### Calculated defect formation energy and gap between filled and empty levels of point defects in crystals that contain oxygen

This section collects defect formation energy and gap between filled and empty levels for 11 point defects in crystals that contain oxygen. All values are my own PBE results from CP2K.

| crystal | crystal structure | defect | defect formation energy (eV) | gap between filled and empty levels (eV) |
|---|---|---|---|---|
| Al2O3 | C2/m | O interstitial, cell of 61 atoms | 2.4 | 3.825 |
| ZnO | R3m | Li interstitial, +1% biaxial strain in the (111) plane, cell of 33 atoms | -0.4 | 0.000 |
| MgCdSn2O6 | R3 | O interstitial, cell of 41 atoms | 1.9 | 1.239 |
| GeSnO4 | P2_1/c | Li interstitial, cell of 37 atoms | -1.2 | 0.000 |
| HfTiPb2O6 | Pmm2 | Hf-on-Ti antisite, cell of 40 atoms | -1.5 | 2.414 |
| SiGeO4 | C222_1 | Si-on-Ge antisite, cell of 24 atoms | -3.7 | 4.335 |
| ZrHfTi2O8 | Pmm2 | Zr interstitial, cell of 25 atoms | 1.4 | 0.000 |
| MgZnO2 | P-4m2 | O vacancy, cell of 31 atoms | 4.6 | 2.045 |
| YSc3O6 | R3 | Sc vacancy (site 3 of 3), cell of 39 atoms | 12.8 | 0.408 |
| Ge2N2O | Cmc2_1 | Li interstitial, cell of 31 atoms | -0.8 | 0.000 |
| AlGaIn2O6 | P-6m2 | O vacancy (next to 3 Al), cell of 29 atoms | 5.9 | 0.000 |

There is no evident tendency linking defect formation energy and gap between filled and empty levels among these entries. I treat the defects as neutral and give their energies for atoms exchanged with the pure elements.